# Computed maximum atomic spin moment and maximum gap near the Fermi level for a set of point defects in crystals that contain sulfur

The table below lists the maximum atomic spin moment and maximum gap near the Fermi level of 9 point defects in crystals that contain sulfur. All values were calculated with HSEsol using VASP. The crystal structures were relaxed beforehand with PBE+D3(BJ), a different method from the one used for these values.

| crystal | crystal structure | defect | max. spin moment of an atom (μB) | max. gap near the Fermi level (eV) |
|---|---|---|---|---|
| WMoS4 | P-6m2 | Cl-doped, cell of 24 atoms | 0.215 | 0.778 |
| SnSbPS6 | R3 | Ga-doped, cell of 36 atoms | 0.058 | 1.084 |
| SnS2 | P6_3mc | As-doped, cell of 24 atoms | 0.273 | 0.428 |
| Mo4SeS7 | P3m1 | 3.57% Br | 0.314 | 0.203 |
| MoS2 | P6_3/mmc | Re-doped, cell of 24 atoms | 0.337 | 0.641 |
| Ga3InS4 | P3m1 | 2.78% Cl | 0.047 | 1.733 |
| WMoTe2S2 | P3m1 | Cl-doped, cell of 24 atoms | 0.340 | 0.271 |
| Al2SeS | P-6m2 | As-doped, cell of 72 atoms | 0.216 | 1.026 |
| Sb2S3 | Pnma | 4.17% P | 0.257 | 0.871 |

The maximum gap near the Fermi level of Ga3InS4 with 2.78% Cl, 1.733 eV, is the largest in the table, while that of Mo4SeS7 with 3.57% Br, 0.203 eV, is the smallest. If we compare the maximum atomic spin moment with the maximum gap near the Fermi level, we see a general tendency for a larger maximum atomic spin moment to come with a smaller maximum gap near the Fermi level.

We should not read too much into this tendency. For Re-doped MoS2 the maximum atomic spin moment is 0.337 μB and for As-doped SnS2 it is 0.273 μB, so Re-doped MoS2 has the larger maximum atomic spin moment. Its maximum gap near the Fermi level, however, is larger, at 0.641 eV against 0.428 eV. The 4 crystals that contain molybdenum have a mean maximum gap near the Fermi level of 0.473 eV, while the others average 1.028 eV.